**Overview of lattice parameter a and lattice parameter b in crystals of space group I2_12_12_1 that contain arsenic**

The values of lattice parameter a and lattice parameter b shown here for 10 crystals of space group I2_12_12_1 that contain arsenic come from PET-OMat-S calculations carried out in UPET 0.3.1.

| crystal | a (Å) | b (Å) |
|---|---|---|
| GaSbAsN | 4.98 | 5.669 |
| MgSiAsP | 5.81 | 5.898 |
| Al3AgAsPTe2 | 5.84 | 5.833 |
| GaInAsP | 5.84 | 5.840 |
| MgGeAsP | 5.86 | 5.941 |
| ZnSiSbAs | 5.88 | 5.923 |
| MgSnAsP | 6.00 | 6.076 |
| MgPbAsP | 6.04 | 6.160 |
| InAgAsCl | 6.27 | 6.733 |
| In2SbAs | 6.42 | 6.415 |

In this set, GaSbAsN has the smallest lattice parameter b, at 5.669 Å, and InAgAsCl the largest lattice parameter b, at 6.733 Å. On the whole, crystals with a larger lattice parameter a also have a larger lattice parameter b, though the trend is not strict. Comparing Al3AgAsPTe2 and MgSiAsP shows an exception. The lattice parameter a is larger for Al3AgAsPTe2 (5.84 Å) than for MgSiAsP (5.81 Å). The lattice parameter b, however, is smaller for Al3AgAsPTe2 (5.833 Å) than for MgSiAsP (5.898 Å). In MgSiAsP 5.898 Å, MgGeAsP 5.941 Å, MgSnAsP 6.076 Å, MgPbAsP 6.160 Å, where only one element moves down its group of the periodic table, the lattice parameter b goes up each time. Averaged over the 3 entries that contain indium, the lattice parameter b comes to 6.329 Å, against 5.929 Å for the remaining crystals.